Results for films with (11-20) faces: mean nearest-neighbour distance and surface energy

The table lists the mean nearest-neighbour distance and surface energy of 9 films with (11-20) faces, calculated with PBEsol in the unnamed code.

```
crystal            crystal structure    film  mean nearest-neighbour distance (Å)  surface energy (J/m²)
MgZnO2(11-20)                    R3m   4.8 Å                                 1.89                   1.25
MgZn3O4(11-20)                   R3m   8.1 Å                                 1.91                   1.13
ScZnInO4(11-20)                  R3m   5.1 Å                                 1.96                   1.19
AlGa3InP5(11-20)                 R3m   5.9 Å                                 2.36                   0.88
ScTlS2(11-20)               P6_3/mmc   7.5 Å                                 2.59                   0.61
CuAuPdSn2(11-20)                P3m1   4.4 Å                                 2.66                   0.79
GaInSb2(11-20)                  P3m1  11.1 Å                                 2.68                   0.40
AlGaIn3Sb5(11-20)                R3m   4.5 Å                                 2.70                   0.40
BaHfAs2(11-20)                  R-3m  10.0 Å                                 2.78                   0.91
```

As a tendency, crystals whose surface energy is higher have a smaller mean nearest-neighbour distance. An exception is BaHfAs2(11-20): its surface energy is higher than that of ScTlS2(11-20) (0.91 J/m² against 0.61 J/m²), yet its mean nearest-neighbour distance is larger (2.78 Å against 2.59 Å). In the table, the largest mean nearest-neighbour distance belongs to BaHfAs2(11-20) (2.78 Å) and the smallest mean nearest-neighbour distance to MgZnO2(11-20) (1.89 Å).